Listed below are the maximum shift of a host atom and outward shift of the neighbours of 9 phosphorus vacancies, as calculated with SevenNet-0+D3(BJ) in SevenNet 0.13.0.

\begin{tabular}{lrrrr}
\hline
crystal & crystal structure & defect & max. shift of a host atom (Å) & mean outward shift of neighbours (Å) \\
\hline
GaInAsP & R3m & P vacancy, cell of 27 atoms & 0.491 & -0.444 \\
Al2SbP & R3m & P vacancy, cell of 27 atoms & 1.505 & -0.401 \\
Al2AsP & P-4m2 & P vacancy, cell of 63 atoms & 0.394 & -0.393 \\
AlGaIn2AsP3 & Amm2 & P vacancy (next to 1 Al, 1 Ga and 2 In), cell of 31 atoms & 0.528 & -0.334 \\
Al5As3P2 & R3m & P vacancy (site 1 of 2), cell of 39 atoms & 0.807 & -0.326 \\
Al5GaP6 & C222 & P vacancy (next to 3 Al and 1 Ga), cell of 23 atoms & 0.517 & -0.325 \\
Al2GaP3 & P3m1 & P vacancy (next to 3 Al and 1 Ga), cell of 23 atoms & 0.707 & -0.323 \\
AlGaInP3 & Cm & P vacancy (next to 1 Al, 2 Ga and 1 In), +1.6\% biaxial strain in the (100) plane, cell of 35 atoms & 0.779 & -0.245 \\
Al2PN & R3m & P vacancy, cell of 27 atoms & 0.390 & -0.197 \\
\hline
\end{tabular}

The largest outward shift of the neighbours in the table belongs to the P vacancy in Al2PN, with −0.197 Å, and the smallest to the P vacancy in GaInAsP, with −0.444 Å. The outward shift of the neighbours does not follow the maximum shift of a host atom in any clear way in this set. Averaged over the 4 crystals that contain arsenic, the outward shift of the neighbours is −0.374 Å. For the remaining crystals the mean is −0.298 Å.